The table below lists volume per atom, density, density of states near the Fermi level and Fermi velocity for 12 crystals of two elements. All values were calculated at the SCAN level with VASP 6.6.1.

| crystal | structure | volume per atom (Å³) | density (g/cm³) | DOS within 0.2 eV of the Fermi level (states/eV per atom) | mean Fermi velocity (×10⁵ m/s) |
|---|---|---|---|---|---|
| HfCo | CsCl type | 15.56 | 12.67 | 0.38 | 6.143 |
| Co3Ir | P-6m2 | 11.58 | 13.23 | 0.88 | 3.433 |
| AgPt | CsCl type | 15.92 | 15.80 | 1.16 | 3.299 |
| Al3Ni | Pmmm | 13.70 | 4.23 | 0.36 | 8.209 |
| TiGa | P4/mmm | 15.37 | 6.35 | 0.59 | 4.907 |
| NiSn | CsCl type | 15.63 | 9.42 | 0.49 | 6.183 |
| TaW | Cmmm | 16.35 | 18.52 | 0.68 | 7.101 |
| TiCu | P4/nmm | 13.90 | 6.65 | 0.56 | 3.870 |
| MoN | WC type | 10.05 | 9.08 | 0.52 | 6.575 |
| ScP2 | P6/mmm | 16.79 | 3.52 | 0.43 | 8.766 |
| ZnN | zinc blende | 11.58 | 5.69 | 0.74 | 4.698 |
| WMo3 | P2/m | 15.61 | 12.55 | 0.51 | 7.797 |

Crystals with a higher density of states near the Fermi level tend to have a lower Fermi velocity, though not in every case. TaW and HfCo do not follow this tendency. TaW has the higher density of states near the Fermi level (0.68 states/eV per atom against 0.38 states/eV per atom), but its Fermi velocity (7.101 ×10⁵ m/s) is higher than that of HfCo (6.143 ×10⁵ m/s). The Fermi velocity ranges from 3.299 ×10⁵ m/s for AgPt to 8.766 ×10⁵ m/s for ScP2.